# Calculated mean nearest-neighbour distance, density and formation energy of crystals that contain germanium

The table below lists the mean nearest-neighbour distance, density and formation energy of 10 crystals that contain germanium, calculated with SevenNet-0 in SevenNet. The column for mean atomic mass follows from each formula and is not an output of the calculations.

```
crystal        structure  mean atomic mass (u)  mean nearest-neighbour distance (Å)  density (g/cm³)  formation energy (eV/atom)
Si7Ge3              Imm2                  41.4                                 2.38             3.23                       -0.01
Si3Ge5              P3m1                  55.9                                 2.43             4.17                       -0.01
NbGe2             I4/mmm                  79.4                                 2.81             7.82                       -0.26
TiVGe4              F222                  64.9                                 2.63             6.97                       -0.33
NiPdGe2           P2_1/m                  77.6                                 2.42             8.55                       -0.39
Ti2NiPtSi2Ge2         Pm                  68.9                                 2.51             7.34                       -0.51
PdPtSiGe          P2_1/m                 100.6                                 2.47            10.41                       -0.57
LuAuGe            P6_3mc                 148.2                                 2.75            12.07                       -0.79
LaPd2Ge2          I4/mmm                  99.4                                 2.71             8.31                       -0.88
ZrSiGe2O6           Pmm2                  36.1                                 1.86             4.75                       -2.06
```

Mean nearest-neighbour distance and mean atomic mass tend to rise together here, with some exceptions. Against the tendency, NbGe2 shows a larger mean nearest-neighbour distance than PdPtSiGe (2.81 Å vs. 2.47 Å), while its mean atomic mass is lower (79.4 u vs. 100.6 u).